The 12 crystals of space group I-42d that contain nitrogen in the table come with their band gap, Poisson's ratio, shear modulus and elastic constant C44. These are PBEsol results from VASP.

| crystal | band gap (eV) | Poisson's ratio | shear modulus (GPa) | C44 (GPa) |
|---|---|---|---|---|
| B2PN | 2.20 | 0.146 | 225 | 259 |
| InBN2 | 1.87 | 0.271 | 123 | 173 |
| GaAlN2 | 2.85 | 0.258 | 112 | 166 |
| CuPN2 | 1.77 | 0.299 | 104 | 128 |
| ZnGeN2 | 1.60 | 0.271 | 98 | 142 |
| NaPN2 | 4.62 | 0.236 | 86 | 117 |
| AgPN2 | 1.97 | 0.315 | 84 | 106 |
| InAlN2 | 1.37 | 0.288 | 83 | 124 |
| CaSiN2 | 3.96 | 0.269 | 78 | 111 |
| CuAsN2 | 0.00 | 0.321 | 68 | 86 |
| TiZnN2 | 1.63 | 0.348 | 58 | 80 |
| TiCdN2 | 1.77 | 0.361 | 46 | 63 |

- NaPN2 has the largest band gap here (4.62 eV). CuAsN2 has the smallest (0.00 eV).
- Crystals with a larger band gap mostly have a lower Poisson's ratio.
- The tendency does not hold for AgPN2 compared with ZnGeN2. AgPN2 has the larger band gap, 1.97 eV against 1.60 eV. Its Poisson's ratio of 0.315 is still higher than the 0.271 of ZnGeN2.